The 11 sheets that contain selenium in the table below were calculated with HSE06 in VASP 6.6.1, and for each we give the band gap, ionisation energy and electron affinity. Structural relaxation was carried out separately, with PBE+D3(BJ), ahead of these calculations.

| crystal | form | band gap (eV) | ionisation energy (eV) | electron affinity (eV) |
|---|---|---|---|---|
| GeAsSe | 2 layers | 2.4 | 6.1 | 3.70 |
| MoSe2 | turned 180°, Se over Se | 2.0 | 5.7 | 3.74 |
| InSe | turned 180°, Se over In | 1.8 | 6.1 | 4.27 |
| Hf2SeS3 | 2 layers | 1.5 | 6.5 | 4.94 |
| SnSe2 | single layer | 1.4 | 6.5 | 5.08 |
| PtSe2 | parallel, Se over Se | 1.4 | 5.8 | 4.41 |
| ZrHf3Se4S4 | single layer | 1.4 | 6.3 | 4.95 |
| Sb2Se3 | 4 layers | 1.2 | 5.4 | 4.12 |
| ZrHf3Se8 | 2 layers | 1.0 | 5.9 | 4.91 |
| ZrSe2 | 2 layers | 0.9 | 6.0 | 5.04 |
| ZrSn3Se8 | 2 layers | 0.9 | 6.5 | 5.65 |

On the whole, the ionisation energy rises with the electron affinity. One departure concerns PtSe2 and GeAsSe. With 4.41 eV, PtSe2 has a larger electron affinity than GeAsSe with 3.70 eV, but its ionisation energy is lower: 5.8 eV compared with 6.1 eV. A second exception is ZrHf3Se8, which has a larger electron affinity than InSe (4.91 eV against 4.27 eV), yet its ionisation energy is lower than that of InSe (5.9 eV against 6.1 eV).